## Crystals of space group R3c that contain oxygen: lattice parameter a and elastic constant C12

For 16 crystals of space group R3c that contain oxygen, the table gives the lattice parameter a and elastic constant C12 as calculated with PBEsol in the unnamed plane-wave code.

\begin{tabular}{lrr}
\hline
crystal & a (Å) & C12 (GPa) \\
\hline
RuSbO3 & 5.68 & 208 \\
TiAlO3 & 4.96 & 195 \\
ScAlO3 & 5.06 & 177 \\
HfCdO3 & 5.52 & 158 \\
ZrCdO3 & 5.54 & 157 \\
AlInO3 & 5.15 & 155 \\
ZnSnO3 & 5.28 & 150 \\
CdTiO3 & 5.33 & 148 \\
MnBiO3 & 5.52 & 141 \\
MgHfO3 & 5.26 & 123 \\
MgPbO3 & 5.41 & 99 \\
NaNbO3 & 5.49 & 75 \\
NaTaO3 & 5.49 & 69 \\
NaBiO3 & 5.70 & 61 \\
LiNbO3 & 5.13 & 60 \\
LiTaO3 & 5.14 & 51 \\
\hline
\end{tabular}

Across these crystals, elastic constant C12 and lattice parameter a do not follow each other in any clear way.